Below are the change in volume per atom, substitution energy and distance to the site's neighbours of 9 tantalum-doped crystals. The calculations used PET-OMat-S as implemented in UPET 0.3.1.

```
crystal    crystal structure                                                                defect  change in volume (%)  substitution energy (eV)  mean distance to neighbours (Å)
BaHfAl4                F-43m                                            Ta-doped, cell of 24 atoms                  -1.1                      1.43                             3.32
Zr2Rh3Mo                R-3m  Ta-doped, −1.5% biaxial strain in the (0001) plane, cell of 24 atoms                  -0.3                      0.85                             3.07
NbCrN                 P4/nmm                                            Ta-doped, cell of 24 atoms                  -0.1                     -0.29                             2.18
NbCo4Mo                F-43m                                            Ta-doped, cell of 24 atoms                  -0.1                     -0.24                             2.79
ZnSnO3                   R3c                                            Ta-doped, cell of 40 atoms                  -0.1                     -3.91                             2.02
Nb3Pt                  Pm-3n                                            Ta-doped, cell of 32 atoms                   0.0                     -0.04                             3.02
AlRu2Mo              Heusler                                            Ta-doped, cell of 32 atoms                   0.5                     -1.71                             2.66
MoN                 P6_3/mmc                                            Ta-doped, cell of 32 atoms                   0.5                     -1.70                             2.16
ZrHfTi2O8               Imm2                                            Ta-doped, cell of 36 atoms                   1.0                      0.07                             2.01
```

The change in volume per atom and the distance to the site's neighbours tend to move in opposite directions: a larger change in volume per atom usually comes with a smaller distance to the site's neighbours. Ta-doped AlRu2Mo and Ta-doped ZnSnO3 go against this tendency. Ta-doped AlRu2Mo has the larger change in volume per atom (0.5 % against -0.1 %), yet its distance to the site's neighbours is larger: 2.66 Å against 2.02 Å. All defects here are neutral, and their energies are for atoms exchanged with the pure elements.